The table lists the formation energy, mean nearest-neighbour distance and density of 8 crystals of space group R-3m, calculated with PBEsol in VASP 6.6.1. The column of mean atomic mass derives from composition alone.

```
crystal     formation energy (eV/atom)  mean atomic mass (u)  mean nearest-neighbour distance (Å)  density (g/cm³)
CsRbH2                          −0.189                  55.1                               3.0190            3.235
NbAlC2                          −0.094                  36.0                               2.1721            5.782
YSc3Sb4                         −1.026                  88.9                               2.9265            5.784
Cd6AsP3                          0.151                  84.2                               2.6645            5.869
MgZn4Cd3O8                      −1.393                  46.9                               2.1793            7.105
SnPbSe2                         −0.491                 121.0                               2.9968            7.343
Pb2TeS                          −0.444                 143.5                               3.0335            8.127
ZnCd3Au4                        −0.089                 148.8                               2.8720           13.989
```

The highest density in the table belongs to ZnCd3Au4 (13.989 g/cm³), the lowest to CsRbH2 (3.235 g/cm³). The mean atomic mass and the density broadly increase together across the table. YSc3Sb4 and MgZn4Cd3O8 depart from this. YSc3Sb4 has the higher mean atomic mass (88.9 u against 46.9 u), yet its density is lower (5.784 g/cm³ against 7.105 g/cm³). YSc3Sb4 is less dense than MgZn4Cd3O8 even though its atoms are heavier. The reason is the volume per atom: 25.508 Å³ for YSc3Sb4 against 10.971 Å³ for MgZn4Cd3O8. Density equals the mean atomic mass divided by this volume.